The table lists the change in volume per atom, distance to the site's neighbours and substitution energy of 19 lead-doped crystals, as calculated at the PET-OMAD-S level with UPET.

| crystal | crystal structure | defect | change in volume (%) | mean distance to neighbours (Å) | substitution energy (eV) |
|---|---|---|---|---|---|
| TlBiSeS | R3m | Pb-doped, cell of 28 atoms | -0.44 | 3.052 | 0.1 |
| Mg3Sc | Cu3Au type | Pb-doped, cell of 32 atoms | -0.24 | 3.170 | -1.0 |
| PdBi | NiAs type | Pb-doped, cell of 32 atoms | -0.14 | 2.838 | 0.2 |
| PdSbS | P2_13 | Pb-doped, cell of 24 atoms | 0.30 | 2.699 | 0.0 |
| NaAu2 | cubic Laves | Pb-doped, cell of 24 atoms | 0.59 | 3.286 | 1.1 |
| AgAu2Sn | P-6m2 | Pb-doped, cell of 32 atoms | 0.66 | 2.914 | 0.3 |
| InPt7 | Fm-3m | Pb-doped, cell of 32 atoms | 0.78 | 2.831 | 1.3 |
| Sb4Te3S3 | P1 | Pb-doped, cell of 30 atoms | 0.97 | 3.052 | -0.5 |
| Sc3InN4 | R-3m | Pb-doped, cell of 32 atoms | 1.06 | 2.338 | 2.3 |
| Ti3Al5 | Pmmm | Pb-doped, cell of 32 atoms | 1.58 | 2.903 | 1.1 |
| ScInN2 | P4/mmm | Pb-doped, cell of 32 atoms | 1.91 | 2.372 | 6.2 |
| AlCuTe2 | I-42d | Pb-doped, cell of 32 atoms | 2.46 | 2.974 | 1.2 |
| Hf2GaSb3 | P-4m2 | Pb-doped, cell of 24 atoms | 2.72 | 2.961 | 1.3 |
| NaPd3O4 | Pm-3n | Pb-doped, cell of 32 atoms | 3.08 | 2.417 | 1.1 |
| TiMoC2 | R-3m | Pb-doped, cell of 28 atoms | 3.45 | 2.303 | 6.1 |
| KGa3 | F222 | Pb-doped, cell of 24 atoms | 4.08 | 2.908 | 0.5 |
| Hf2Ti6CN7 | I4/mmm | Pb-doped, cell of 32 atoms | 4.33 | 2.347 | 8.2 |
| Al3S4 | Fd-3m | Pb-doped, cell of 28 atoms | 4.33 | 2.768 | 1.5 |
| CuH | wurtzite | Pb-doped, cell of 36 atoms | 5.27 | 2.370 | 1.2 |

Among the crystals listed, the distance to the site's neighbours is largest for Pb-doped NaAu2, at 3.286 Å, and smallest for Pb-doped TiMoC2, at 2.303 Å. A tendency is observed for the distance to the site's neighbours to be smaller where the substitution energy is higher. A departure from this tendency is seen for Pb-doped AlCuTe2 and Pb-doped PdSbS. Although the substitution energy of Pb-doped AlCuTe2 (1.2 eV) is higher than that of Pb-doped PdSbS (0.0 eV), its distance to the site's neighbours is larger, at 2.974 Å against 2.699 Å. Averaged over the 3 crystals that contain nitrogen, the distance to the site's neighbours is 2.352 Å. For the remaining crystals, the average is 2.840 Å.

Only neutral defects are treated here, and the pure elements serve as the reservoir for exchanged atoms in the energies.